Table of density of states near the Fermi level, lattice parameter a, density and formation energy for crystals of space group P6_3mc

This section reports calculated values of the density of states near the Fermi level, lattice parameter a, density and formation energy for 17 crystals of space group P6_3mc. All calculations were carried out in Quantum ESPRESSO 7.5 at the PBEsol level.

| crystal | DOS within 0.2 eV of the Fermi level (states/eV per atom) | a (Å) | density (g/cm³) | formation energy (eV/atom) |
|---|---|---|---|---|
| LiAlPCl | 0.412 | 4.122 | 1.9 | -0.239 |
| LiAlPBr | 0.303 | 4.169 | 2.5 | -0.217 |
| TiAlMoC | 0.429 | 3.004 | 5.8 | -0.578 |
| TiMoSiC | 0.379 | 3.065 | 6.1 | -0.631 |
| ZrTiMoC | 1.147 | 3.018 | 6.9 | -0.302 |
| MgScPtSi | 0.290 | 4.305 | 7.0 | -0.767 |
| LiTlGe | 0.182 | 4.489 | 7.3 | -0.058 |
| ZnTlGe | 0.419 | 4.215 | 7.8 | 0.233 |
| TaSiC2 | 0.356 | 3.201 | 7.9 | 0.093 |
| MgAuAs | 0.199 | 4.286 | 8.5 | -0.348 |
| TiAlWC | 0.417 | 2.993 | 8.6 | -0.519 |
| TiTaC2 | 0.442 | 3.606 | 8.8 | -0.248 |
| HfTiMoC | 1.149 | 3.023 | 9.4 | -0.304 |
| TiVWC | 1.072 | 2.919 | 9.5 | -0.164 |
| ScAuGe | 0.297 | 4.310 | 9.6 | -0.796 |
| TiRuWC | 0.641 | 2.935 | 11.5 | -0.361 |
| TlAuGe | 0.437 | 3.561 | 12.0 | 0.108 |

Of all crystals listed, HfTiMoC shows the highest density of states near the Fermi level (1.149 states/eV per atom). At the other end of the range stands LiTlGe, with 0.182 states/eV per atom. Ordering the crystals by lattice parameter a shows that the density of states near the Fermi level mostly runs the other way. Those with a larger lattice parameter a usually have a lower density of states near the Fermi level. The trend does not hold for all pairs. The lattice parameter a of ZnTlGe is larger than that of TaSiC2 (4.215 Å against 3.201 Å), but its density of states near the Fermi level is higher (0.419 states/eV per atom against 0.356 states/eV per atom).